The table lists the maximum shift of a host atom and gap between filled and empty levels of 13 selenium interstitials, calculated with PBE in VASP.

\begin{tabular}{lrrrr}
\hline
crystal & crystal structure & defect & max. shift of a host atom (Å) & gap between filled and empty levels (eV) \\
\hline
Sb2Te2Se & Pm & Se interstitial, cell of 31 atoms & 1.04 & 0.218 \\
Mg2Cd3Hg3Se8 & P222 & Se interstitial, cell of 33 atoms & 1.04 & 0.288 \\
Zn4TeSe2S & P3m1 & Se interstitial, cell of 33 atoms & 1.05 & 0.538 \\
Zn6SeS5 & P3m1 & Se interstitial, cell of 37 atoms & 1.09 & 0.925 \\
Se & P3\_121 & Se interstitial, −0.8\% biaxial strain in the (0001) plane, cell of 28 atoms & 1.10 & 0.107 \\
Pb2SeS & R-3m & Se interstitial, cell of 29 atoms & 1.15 & 0.371 \\
ZnSe & zinc blende & Se interstitial, cell of 33 atoms & 1.21 & 0.860 \\
RuTeSe & Pmn2\_1 & Se interstitial, cell of 25 atoms & 1.23 & 0.157 \\
Zn2Cd4Se3S3 & P3m1 & Se interstitial, cell of 37 atoms & 1.26 & 0.325 \\
Cd3TeSeS & P3m1 & Se interstitial, cell of 25 atoms & 1.28 & 0.237 \\
Sn2SeS3 & Ima2 & Se interstitial, cell of 25 atoms & 1.37 & 0.152 \\
Zn3Te2Se & P3m1 & Se interstitial, cell of 25 atoms & 1.39 & 0.802 \\
TeSe5 & P1 & Se interstitial, cell of 31 atoms & 2.03 & 0.787 \\
\hline
\end{tabular}

The gap between filled and empty levels shows no systematic dependence on the maximum shift of a host atom for these crystals. A similar maximum shift of a host atom does not imply a similar gap between filled and empty levels: the Se interstitial in Zn6SeS5 and the Se interstitial in Se agree closely in maximum shift of a host atom (1.09 Å and 1.10 Å), yet their gaps between filled and empty levels are 0.925 eV and 0.107 eV.